The table below lists the density and volume per atom of 12 crystals of space group Pmma, calculated with AM05 in VASP 6.6.1. Unlike the other columns, the mean atomic mass is obtained from the formula rather than from the calculations.

```
crystal	density (g/cm³)	mean atomic mass (u)	volume per atom (Å³)
MgAl	2.26	26	18.8
Si5Ge	2.88	36	20.5
SiGe	3.89	50	21.5
HfSnO4	4.93	60	20.3
GeSn	5.48	96	29.0
AgHgSCl	6.09	94	25.6
AgHgSI	6.72	117	28.9
TiPd	8.51	77	15.1
PtMo	16.38	146	14.8
RhW	16.72	143	14.2
RhIrW2	19.10	166	14.4
IrW	21.46	188	14.5
```

For most pairs of crystals, the one with the higher density also has the higher mean atomic mass. The comparison of TiPd with GeSn departs from the trend: the density is 8.51 g/cm³ for TiPd and 5.48 g/cm³ for GeSn, but the mean atomic mass is 77 u and 96 u, so TiPd has the lower value.

Density equals mean atomic mass over volume per atom, so the larger volume per atom of GeSn, 29.0 Å³ against 15.1 Å³ for TiPd, makes it the less dense crystal despite its heavier atoms. The highest density in the table belongs to IrW (21.46 g/cm³), the lowest to MgAl (2.26 g/cm³). A mean density of 19.09 g/cm³ is found for the 3 crystals that contain tungsten, compared with 6.35 g/cm³ for the rest.